Effective electron mass and effective hole mass of crystals that contain nitrogen: calculated values

This table gathers effective electron mass and effective hole mass for 8 crystals that contain nitrogen. All of them came from PBEsol+D3(BJ) calculations run in SIESTA. The calculations started from structures that had already been relaxed with r2SCAN.

| crystal | structure | electron mass (mₑ) | hole mass (mₑ) |
|---|---|---|---|
| Si2SnN4 | P2_1/m | 0.435 | 1.175 |
| AlN | zinc blende | 0.363 | 0.699 |
| As3N5 | Imm2 | 0.272 | 1.339 |
| SnH5CI3N2 | Amm2 | 0.193 | 0.097 |
| Al3Ga3In2N8 | Pm | 0.185 | 0.593 |
| ZnGeN2 | Pna2_1 | 0.180 | 0.512 |
| GaN | zinc blende | 0.156 | 0.357 |
| AlIn3N4 | Pm | 0.080 | 0.198 |

Crystals with a larger effective hole mass mostly had a larger effective electron mass as well. The tendency did not hold for ZnGeN2 and SnH5CI3N2. Although ZnGeN2 had the larger effective hole mass, 0.512 mₑ against 0.097 mₑ, its effective electron mass was smaller (0.180 mₑ against 0.193 mₑ). At one end of the range was As3N5, with an effective hole mass of 1.339 mₑ. At the other was SnH5CI3N2, with 0.097 mₑ.